The table lists the volume per atom and density of 14 crystals that contain fluorine, calculated with PBE in the unnamed code. Unlike the other columns, the mean atomic mass is derived from the formula rather than calculated.

| crystal | structure | volume per atom (Å³) | density (g/cm³) | mean atomic mass (u) |
|---|---|---|---|---|
| ScAl3F | P-6m2 | 30.4 | 1.6 | 29.0 |
| Y2HfF | I4/mmm | 24.8 | 6.3 | 93.8 |
| Y3Si2F | P4mm | 22.4 | 4.2 | 57.0 |
| LaSc2F | I4/mmm | 22.3 | 4.6 | 62.0 |
| ZrTlF6 | Fm-3m | 22.0 | 3.9 | 51.2 |
| Hf2F | P6/mmm | 20.8 | 10.0 | 125.3 |
| YF | R-3m | 19.8 | 4.5 | 54.0 |
| NaHgF3 | cubic perovskite | 19.0 | 4.9 | 56.1 |
| Ge2F3 | Pm-3m | 17.1 | 3.9 | 40.5 |
| PbF2 | Pnma | 17.0 | 8.0 | 81.7 |
| Pt2F | I4/mmm | 15.2 | 14.9 | 136.4 |
| WF3 | C2/m | 14.2 | 7.1 | 60.2 |
| TaF | WC type | 14.0 | 11.9 | 100.0 |
| TaF | rock salt | 13.8 | 12.0 | 100.0 |

Values of the density lie between 1.6 g/cm³, for ScAl3F, and 14.9 g/cm³, for Pt2F. A higher density is, in most cases, accompanied by a higher mean atomic mass. Compared with Hf2F, TaF (rock salt) has a higher density (12.0 g/cm³ against 10.0 g/cm³) but a lower mean atomic mass (100.0 u against 125.3 u), contrary to the trend. Hf2F is less dense than TaF (rock salt) although its atoms are heavier, because they take up more room (20.8 Å³ per atom against 13.8 Å³).